For 8 crystals of space group Fm-3m that contain oxygen, the lattice parameter a and density of states near the Fermi level were calculated with PBEsol. The calculations were done in Quantum ESPRESSO 7.5. The table shows the results.

| crystal | a (Å) | DOS within 0.2 eV of the Fermi level (states/eV per atom) |
|---|---|---|
| CaSc2GeO6 | 8.056 | 0.9 |
| Ba2ScHfO6 | 8.304 | 0.7 |
| CaAl2GeO6 | 7.405 | 0.6 |
| Ba2LiOsO6 | 8.049 | 0.5 |
| Ba2CoWO6 | 8.033 | 0.5 |
| TiRePb2O6 | 7.874 | 0.4 |
| Ba2TaRuO6 | 8.048 | 0.3 |
| Ba2ZrNbO6 | 8.254 | 0.2 |

There is no obvious pattern linking the lattice parameter a to the density of states near the Fermi level in these data.